## Values of mean nearest-neighbour distance and density for crystals of space group P6_3/mmc

This table gives calculated mean nearest-neighbour distance and density for 9 crystals of space group P6_3/mmc. The calculations used LDA and were run in GPAW. The mean atomic mass is not a calculated result but follows directly from the chemical formula.

```
crystal  mean atomic mass (u)  mean nearest-neighbour distance (Å)  density (g/cm³)
LiMg2                      19                                 3.00              1.5
Li3P                       13                                 2.43              1.5
Li3As                      24                                 2.50              2.6
Li3Sb                      36                                 2.64              3.2
SrLiP                      42                                 2.71              3.3
CsBa2                     136                                 4.38              3.3
Li3Bi                      57                                 2.70              4.8
SiSe2                      62                                 2.54              5.3
TaSe2                     113                                 2.57              9.0
```

For the series Li3P 1.5 g/cm³, Li3As 2.6 g/cm³, Li3Sb 3.2 g/cm³, Li3Bi 4.8 g/cm³, whose members differ only in one element taken from successive periods of the same group, the density increases at every step. A higher density tends to go with a higher mean atomic mass, although the relation is not strict. The tendency does not hold for SiSe2 and CsBa2: SiSe2 has the higher density of the two, 5.3 g/cm³ against 3.3 g/cm³, but its mean atomic mass, 62 u, is lower than that of CsBa2, 136 u. Because density is mean atomic mass divided by volume per atom, heavier atoms can be outweighed by a larger volume. This is the case for CsBa2, whose atoms take up 67.463 Å³ each against 19.301 Å³ in SiSe2, making it the less dense crystal. The 6 crystals that contain lithium have a mean density of 2.8 g/cm³, compared with 5.9 g/cm³ for the rest.